Band gaps of crystals that contain fluorine

For 15 crystals that contain fluorine, we calculated the band gaps using PW91 as implemented in VASP 6.6.1, and the results are collected here. All structures had been relaxed with PBEsol before these calculations. The mean atomic mass is set by the formula, not by the calculations.

```json
[
  {"crystal": "ZrNbF6 (Fm-3m)", "mean atomic mass (u)": 37, "band gap (eV)": 0.0},
  {"crystal": "TiF3 (ReO3 type)", "mean atomic mass (u)": 26, "band gap (eV)": 0.0},
  {"crystal": "PbHF (half-Heusler)", "mean atomic mass (u)": 76, "band gap (eV)": 0.2},
  {"crystal": "CaPbF4 (R-3m)", "mean atomic mass (u)": 54, "band gap (eV)": 4.6},
  {"crystal": "GaCuF4 (Cmmm)", "mean atomic mass (u)": 35, "band gap (eV)": 0.0},
  {"crystal": "ZnHF (half-Heusler)", "mean atomic mass (u)": 28, "band gap (eV)": 2.1},
  {"crystal": "CdHF (half-Heusler)", "mean atomic mass (u)": 44, "band gap (eV)": 2.2},
  {"crystal": "CdPtF6 (R-3)", "mean atomic mass (u)": 53, "band gap (eV)": 2.3},
  {"crystal": "K2MnAgF6 (Fm-3m)", "mean atomic mass (u)": 35, "band gap (eV)": 0.0},
  {"crystal": "AlTlF4 (I4/mcm)", "mean atomic mass (u)": 51, "band gap (eV)": 4.2},
  {"crystal": "SrHF (half-Heusler)", "mean atomic mass (u)": 36, "band gap (eV)": 4.6},
  {"crystal": "BaHF (half-Heusler)", "mean atomic mass (u)": 52, "band gap (eV)": 3.8},
  {"crystal": "InCuF4 (Cmmm)", "mean atomic mass (u)": 42, "band gap (eV)": 0.0},
  {"crystal": "AlF3 (R-3c)", "mean atomic mass (u)": 21, "band gap (eV)": 7.9},
  {"crystal": "AlCuF4 (Cmmm)", "mean atomic mass (u)": 28, "band gap (eV)": 0.6}
]
```

Here the mean atomic mass and the band gap appear largely unrelated. The mean band gap comes to 4.2 eV across the 3 crystals that contain aluminium, and to 1.6 eV across the others.